### Worked example: formation energy, net spin moment per atom and volume per atom of crystals that contain palladium

Here we look at 7 crystals that contain palladium. Their formation energy, net spin moment per atom and volume per atom were calculated with PBE, using VASP 6.6.1, and are collected in the table. The mean atomic mass in the table is simply derived from the formula of each crystal.

```
crystal,structure,formation energy (eV/atom),net moment per atom (μB),volume per atom (Å³),mean atomic mass (u)
FeCoNiPd,P31m,0.04,1.37,12.42,70
Ni2Pd,P6_3/mmc,0.16,0.57,12.78,75
TiCo2Pd,P4mm,-0.17,0.86,13.30,68
NbV4Pd4P4,I4/m,-0.60,0.00,14.21,65
FePd3,Pmmm,-0.08,1.01,14.67,94
EuPd2AsP,P4mm,-0.83,1.36,18.74,94
EuAgPdAs2,P4/nmm,-0.68,1.36,20.92,103
```

If we order the crystals by formation energy, the volume per atom mostly falls along the list. Check Ni2Pd and FeCoNiPd for yourself. Ni2Pd has the higher formation energy (0.16 eV/atom, against 0.04 eV/atom for FeCoNiPd), yet its volume per atom (12.78 Å³) is larger than that of FeCoNiPd (12.42 Å³). Looking down the formation energy column, the largest value belongs to Ni2Pd (0.16 eV/atom) and the smallest to EuPd2AsP (-0.83 eV/atom).